### Crystals of space group P-6m2 that contain hafnium: elastic constant C11, elastic constant C44 and maximum zone-centre phonon frequency without LO shift

This section looks at 9 crystals of space group P-6m2 that contain hafnium. For each of them, the elastic constant C11, elastic constant C44 and maximum zone-centre phonon frequency without LO shift were calculated with SevenNet-0, using SevenNet 0.13.0.

| crystal | C11 (GPa) | C44 (GPa) | max. phonon at Γ, no LO shift (cm⁻¹) |
|---|---|---|---|
| ZrHfN2 | 382.1 | 100.2 | 620.2 |
| HfVN2 | 358.7 | 60.1 | 581.3 |
| Hf2V | 135.8 | 15.8 | 129.8 |
| ZrHf3N4 | 392.9 | 102.2 | 629.8 |
| HfNbMoC | 232.7 | 29.4 | 478.2 |
| Hf4AlGaC2 | 200.1 | 52.4 | 533.0 |
| Hf3MoN4 | 340.2 | 83.9 | 667.2 |
| HfTiN2 | 417.1 | 113.2 | 643.0 |
| Zr3Hf | 103.3 | 13.2 | 101.2 |

When the crystals are compared, those with a higher elastic constant C44 usually also show a higher elastic constant C11, though there may be exceptions. Hf4AlGaC2 departs from this tendency: its elastic constant C44 is higher than that of HfNbMoC (52.4 GPa against 29.4 GPa), yet its elastic constant C11 is lower (200.1 GPa against 232.7 GPa). If the table is split, the 5 crystals that contain nitrogen give a mean elastic constant C44 of 91.9 GPa, and the remaining crystals give 27.7 GPa.